### Computed effective hole mass, formation energy and effective electron mass of crystals of three elements

Each row is one of 7 crystals of three elements, and the columns give the effective hole mass, formation energy and effective electron mass. The numbers are calculated, using HSE06 as implemented in the unnamed plane-wave code.

| crystal | structure | hole mass (mₑ) | formation energy (eV/atom) | electron mass (mₑ) |
|---|---|---|---|---|
| CsSnCl3 | Pnma | 3.2 | −1.505 | 0.86 |
| GdGa3O6 | R3 | 2.7 | −2.270 | 0.30 |
| MgCN2 | R-3m | 1.1 | −0.642 | 0.86 |
| LiInS2 | I-42d | 0.7 | −1.077 | 0.31 |
| LiGaSe2 | I-42d | 0.5 | −1.046 | 0.26 |
| Zn5Te2Se3 | R3m | 0.3 | −0.745 | 0.13 |
| MgSiAs2 | I-42d | 0.3 | −0.407 | 0.33 |

Roughly speaking, the crystals with the higher formation energy are the ones with the smaller effective hole mass, though there are exceptions. MgCN2 and LiGaSe2 go against the trend. MgCN2 has the higher formation energy of the two (−0.642 eV/atom versus −1.046 eV/atom), but its effective hole mass of 1.1 mₑ is larger than the 0.5 mₑ we get for LiGaSe2. The formation energy spans from −2.270 eV/atom for GdGa3O6 up to −0.407 eV/atom for MgSiAs2.